Films with (001) faces: band gap and ionisation energy

Included here are 16 films with (001) faces, each with its band gap and ionisation energy. The calculations were carried out in VASP 6.6.1 at the HSE06 level. The crystal structures had been relaxed beforehand with PBEsol, not with the method used for these calculations.

\begin{tabular}{lrrrr}
\hline
crystal & crystal structure & film & band gap (eV) & ionisation energy (eV) \\
\hline
Mg5Zn3Hg2O10(001) & – & 11 Å, Hg at the surface & 0.80 & 4.0 \\
AgCl(001) & – & 8 Å, Ag at the surface & 2.54 & 6.3 \\
HfO2(001) & P2\_1/c & 10.3 Å & 5.32 & 8.2 \\
CdAs(001) & Pbca & 8.0 Å & 1.46 & 5.0 \\
Li4NF(001) & I4\_1/a & 9.8 Å & 1.61 & 3.0 \\
MnWO4(001) & P2/c & 10.0 Å & 2.66 & 6.7 \\
TiO2(001) & – & 7 Å, O at the surface & 2.94 & 7.1 \\
ScNbO4(001) & P2/c & 10.1 Å & 4.60 & 7.8 \\
NaTaO3(001) & Pnma & 5.5 Å & 5.01 & 7.2 \\
TeO2(001) & P4\_12\_12 & 9.3 Å & 3.65 & 6.1 \\
SnS2(001) & Fd-3m & 7.8 Å & 1.94 & 6.6 \\
EuPb2S3(001) & – & 9 Å, Pb at the surface & 0.89 & 3.8 \\
TiGeO4(001) & I4\_1/a & 10.2 Å & 4.14 & 8.3 \\
Ba5P4(001) & Pnma & 8.4 Å & 1.24 & 2.4 \\
InI(001) & Cmcm & 14.1 Å & 2.04 & 5.4 \\
KCl(001) & rock salt & 15.6 Å & 6.25 & 7.2 \\
\hline
\end{tabular}

Crystals with a larger band gap generally also have a higher ionisation energy, although the pattern is not without exceptions. KCl(001) and TiGeO4(001) go against this tendency. The band gap of KCl(001) is larger (6.25 eV compared with 4.14 eV), but its ionisation energy, at 7.2 eV, is lower than the 8.3 eV of TiGeO4(001). Of the crystals in the table, 8 contain oxygen. Their mean ionisation energy is 6.9 eV, whereas the others average 5.0 eV. The values of ionisation energy span from 2.4 eV (Ba5P4(001)) up to 8.3 eV (TiGeO4(001)).